For 7 crystals that contain oxygen, the table gives density, band gap and volume per atom as calculated with r2SCAN in the unnamed plane-wave code. Only the formula is needed for the mean atomic mass, so this column is not a calculated result.

| crystal | density (g/cm³) | band gap (eV) | volume per atom (Å³) | mean atomic mass (u) |
|---|---|---|---|---|
| Ga2O3 (Cm) | 5.9 | 3.03 | 10.5 | 37.49 |
| SnO2 (fluorite) | 7.7 | 0.84 | 10.8 | 50.24 |
| CuCrO2 (R-3m) | 5.6 | 1.72 | 10.9 | 36.88 |
| MgZn7O8 (Cm) | 5.4 | 1.54 | 11.8 | 38.12 |
| SnO2 (Cmm2) | 6.9 | 1.77 | 12.1 | 50.24 |
| LuBi2ClO4 (P4/mmm) | 8.9 | 1.86 | 16.2 | 86.55 |
| SiO2 (I-43m) | 1.7 | 6.31 | 19.7 | 20.03 |

The density is highest for LuBi2ClO4 (8.9 g/cm³) and lowest for SiO2 (1.7 g/cm³). A tendency is clear: where the mean atomic mass is higher, the density is mostly higher too. MgZn7O8 runs against this: its mean atomic mass is higher than that of Ga2O3 (38.12 u against 37.49 u), yet its density, 5.4 g/cm³, is lower than the 5.9 g/cm³ of Ga2O3. Comparing volumes per atom, 11.8 Å³ for MgZn7O8 and 10.5 Å³ for Ga2O3, shows why MgZn7O8 is the less dense crystal despite its heavier atoms. Density is mean atomic mass divided by volume per atom, and here the volume difference wins.